**Values of electron affinity, ionisation energy and band gap for films that contain gallium**

Here 13 films that contain gallium are listed with electron affinity, ionisation energy and band gap. These values were calculated in SIESTA 5.4.2 with RPBE. The structures used here come from an earlier relaxation with PBEsol.

| crystal | crystal structure | film | electron affinity (eV) | ionisation energy (eV) | band gap (eV) |
|---|---|---|---|---|---|
| ScGaInN3(11-20) | P3m1 | 9.5 Å | 3.942 | 4.138 | 0.20 |
| AlGa2SbAs2(100) | Imm2 | 8.3 Å | 3.735 | 4.559 | 0.82 |
| Ga4InSb5(11-20) | R3m | 4.4 Å | 3.442 | 4.591 | 1.15 |
| GaInAs2(11-20) | R3m | 8.3 Å | 3.537 | 4.766 | 1.23 |
| AlGa3In2As6(10-10) | P31m | 6.1 Å | 4.060 | 4.948 | 0.89 |
| Ga3As2P(10-10) | P6_3mc | 3.4 Å | 3.048 | 5.058 | 2.01 |
| LiGaTe2(11-20) | R3m | 6.5 Å | 4.084 | 5.186 | 1.10 |
| GaInN2(11-20) | P3m1 | 6.7 Å | 4.110 | 5.196 | 1.09 |
| Al2GaN3(100) | Cmc2_1 | 4.7 Å | 3.342 | 5.289 | 1.95 |
| MgScGaO4(11-20) | R3m | 4.9 Å | 2.041 | 5.295 | 3.25 |
| Ga2O3(100) | C2/m | 11.9 Å | 4.532 | 6.854 | 2.32 |
| AlGaO3(11-20) | R3c | 9.8 Å | 4.535 | 6.885 | 2.35 |
| NbGaO4(010) | Cmmm | 10.0 Å | 5.320 | 6.974 | 1.65 |

A larger band gap mostly goes with a higher ionisation energy. This is a tendency, not a strict rule. The tendency fails for GaInAs2(11-20) and GaInN2(11-20). The band gap is 1.23 eV for GaInAs2(11-20) and 1.09 eV for GaInN2(11-20). The ionisation energy is 4.766 eV for GaInAs2(11-20) and 5.196 eV for GaInN2(11-20), so that of GaInAs2(11-20) is lower. The ionisation energy ranges from 4.138 eV for ScGaInN3(11-20) to 6.974 eV for NbGaO4(010). The mean ionisation energy is 6.502 eV for crystals that contain oxygen. There are 4 of them. The remaining crystals average 4.859 eV.